Electron affinity, minimum direct gap and ionisation energy for a set of sheets that contain germanium

This table summarizes calculated values of electron affinity, minimum direct gap and ionisation energy for 10 sheets that contain germanium. Each value comes from r2SCAN+rVV10, as implemented in VASP 6.6.1. Structural relaxation had been carried out beforehand with PBE+D3(BJ), and these structures were used without change.

| crystal | form | electron affinity (eV) | minimum direct gap (eV) | ionisation energy (eV) |
|---|---|---|---|---|
| GeSnSe4 | 2 layers | 5.681 | 0.524 | 6.0 |
| NaGeI3 | 2 layers | 3.324 | 2.938 | 6.2 |
| GeAsSe | single layer | 3.726 | 2.246 | 5.9 |
| GeP | 2 layers | 4.204 | 1.120 | 5.1 |
| GeSn3Se8 | single layer | 5.548 | 0.743 | 6.2 |
| GeSnS4 | 2 layers | 5.650 | 1.401 | 6.8 |
| GeSn2Se6 | 2 layers | 5.602 | 0.487 | 6.1 |
| GeS2 | 4 layers | 4.397 | 1.746 | 5.9 |
| SiGe2P3 | 2 layers | 4.138 | 1.177 | 5.2 |
| CdGeI4 | 3 layers | 3.873 | 2.594 | 6.1 |

The minimum direct gap ranges from 0.487 eV for GeSn2Se6 to 2.938 eV for NaGeI3. In most cases, a crystal with a larger minimum direct gap than another has a smaller electron affinity. Among the departures from this tendency is GeSnS4. Its minimum direct gap of 1.401 eV exceeds the 1.120 eV of GeP, whereas its electron affinity (5.650 eV) is larger than the 4.204 eV found for GeP. Likewise, GeS2 has a larger minimum direct gap than SiGe2P3 (1.746 eV and 1.177 eV, respectively), but the electron affinity of GeS2 is larger: 4.397 eV, compared with 4.138 eV for SiGe2P3. Averaged over the 4 crystals that contain tin, the minimum direct gap is 0.789 eV, while the remaining crystals average 1.970 eV.